The following table contains the transverse speed of sound, Poisson's ratio and maximum zone-centre phonon frequency without LO shift of 7 crystals of space group Cmcm. All values are calculated, using PET-OMat-S in UPET.

| crystal | transverse speed of sound (km/s) | Poisson's ratio | max. phonon at Γ, no LO shift (cm⁻¹) |
|---|---|---|---|
| K4As3 | 1.976 | 0.2356 | 237.43 |
| K4Sb3 | 1.725 | 0.2398 | 162.89 |
| K4Bi3 | 1.327 | 0.2543 | 122.65 |
| MgMn2Se3 | 2.250 | 0.2604 | 319.94 |
| LaSi6 | 3.229 | 0.2875 | 419.22 |
| Zr3BiN | 2.246 | 0.3253 | 515.31 |
| ScZnAu | 1.928 | 0.3413 | 204.47 |

A higher transverse speed of sound generally goes together with a higher maximum zone-centre phonon frequency without LO shift in this table. The tendency does not hold for MgMn2Se3 and Zr3BiN. Although the transverse speed of sound of MgMn2Se3 is higher (2.250 km/s, compared with 2.246 km/s), its maximum zone-centre phonon frequency without LO shift of 319.94 cm⁻¹ is lower than the 515.31 cm⁻¹ of Zr3BiN. Of the crystals in the table, 3 contain potassium. Their mean maximum zone-centre phonon frequency without LO shift is 174.32 cm⁻¹, while that of the other crystals is 364.74 cm⁻¹.